The following table contains Fermi velocity and density of states near the Fermi level for 8 crystals of two elements. The values were calculated with CP2K at the PBE level. Prior to these calculations, all structures were relaxed using PBEsol. The mean atomic mass given in the table is derived from the formula, not from the calculations.

```
crystal   structure  mean Fermi velocity (×10⁵ m/s)  DOS within 0.2 eV of the Fermi level (states/eV per atom)  mean atomic mass (u)
ZrTa           Cmmm                            4.40                                                       1.61                   136
TiCo        WC type                            2.22                                                       1.37                    53
GaFe3         Fm-3m                            2.71                                                       0.95                    59
Zr3Hf         P-6m2                            3.12                                                       0.94                   113
Ti3Sn         Fm-3m                            2.22                                                       0.87                    66
TaW          P4/nmm                            7.13                                                       0.61                   182
HfGe      rock salt                            4.95                                                       0.26                   126
Ag3Au    Cu3Au type                           10.97                                                       0.26                   130
```

Crystals with a higher Fermi velocity tend to have a higher mean atomic mass as well. Against this trend, the mean atomic mass of GaFe3 (59 u) is lower than that of Ti3Sn (66 u), even though the Fermi velocity of GaFe3 (2.71 ×10⁵ m/s) is higher than that of Ti3Sn (2.22 ×10⁵ m/s).